# Computed maximum gap near the Fermi level, outward shift of the neighbours and defect formation energy for a set of point defects in crystals that contain bismuth

We calculated the maximum gap near the Fermi level, outward shift of the neighbours and defect formation energy of 15 point defects in crystals that contain bismuth with PBEsol, using VASP 6.6.1, and the results are collected in the following table.

| crystal | crystal structure | defect | max. gap near the Fermi level (eV) | mean outward shift of neighbours (Å) | defect formation energy (eV) |
|---|---|---|---|---|---|
| BiSb3Te3Se3 | – | Se-on-Sb antisite (next to 1 Se and 5 Te), sheet, cell of 20 atoms | 0.27 | 0.062 | 1.2 |
| Bi4Te5Se | – | Te vacancy (site 1 of 3), sheet, cell of 19 atoms | 0.55 | -0.090 | 1.5 |
| Bi2SeO2 | I4/mmm | Se vacancy, cell of 24 atoms | 0.48 | 0.013 | 2.6 |
| BiSb3Se6 | – | Bi-on-Sb antisite (site 1 of 3), sheet, cell of 20 atoms | 0.57 | 0.055 | -0.3 |
| Bi3SbSe6 | – | Se vacancy (site 1 of 6), sheet, cell of 19 atoms | 0.41 | -0.073 | 1.5 |
| Bi2SO2 | P-3m1 | Bi vacancy, cell of 29 atoms | 1.91 | 0.319 | 4.8 |
| Li6BiSb | R-3m | Bi-on-Sb antisite, −0.5% biaxial strain in the (0001) plane, cell of 32 atoms | 0.40 | 0.027 | 0.4 |
| BiSbTe2Se | – | Se-on-Te antisite (site 1 of 4), sheet, cell of 20 atoms | 0.69 | -0.032 | -0.2 |
| BiSbTeSe2 | – | Se vacancy (next to 1 Bi and 2 Sb), sheet, cell of 19 atoms | 0.51 | -0.036 | 1.4 |
| BiSb3Te3S3 | – | S-on-Te antisite (site 1 of 3), sheet, cell of 20 atoms | 0.68 | -0.043 | -0.2 |
| AgBiS2 | R-3m | Ag vacancy, cell of 27 atoms | 0.57 | 0.158 | 0.2 |
| ZrCoBi | half-Heusler | Bi vacancy, cell of 23 atoms | 0.35 | 0.047 | 5.0 |
| BiSb3Te5Se | – | Bi-on-Te antisite (site 3 of 5), sheet, cell of 20 atoms | 0.52 | -0.017 | 1.3 |
| Bi3SbTe6 | – | Te-on-Bi antisite (site 3 of 3), sheet, cell of 20 atoms | 0.29 | 0.017 | 1.2 |
| Bi2Te2Se | – | Te-on-Se antisite, sheet, cell of 35 atoms | 0.90 | 0.100 | 0.5 |

We find no systematic dependence of the maximum gap near the Fermi level on the outward shift of the neighbours among these crystals. The outward shift of the neighbours ranges from -0.090 Å for the Te vacancy in Bi4Te5Se to 0.319 Å for the Bi vacancy in Bi2SO2. Defect energies are reported for neutral defects, with the pure elements as the reservoirs for the exchanged atoms.